Crystals that contain nitrogen and their Young's modulus and band gap

So what's in the table: 6 crystals that contain nitrogen, with Young's modulus and band gap for each, worked out using PBEsol in Quantum ESPRESSO.

| crystal | Young's modulus (GPa) | band gap (eV) |
|---|---|---|
| Al2InAs2N (I-4m2) | 92.7 | 0.00 |
| Al3P2N (Imm2) | 146.7 | 0.24 |
| RuMoN2 (P-3m1) | 333.1 | 0.00 |
| Sc3InN4 (Pm-3m) | 342.8 | 0.33 |
| Sc3AlN4 (C2/m) | 382.2 | 0.23 |
| AlB3N4 (Cm) | 533.7 | 4.35 |

Roughly speaking, crystals with a larger band gap tend to have a higher Young's modulus too. It doesn't hold for Al3P2N compared with RuMoN2. Its band gap is larger (0.24 eV against 0.00 eV), yet its Young's modulus, at 146.7 GPa, is lower than that of RuMoN2, at 333.1 GPa.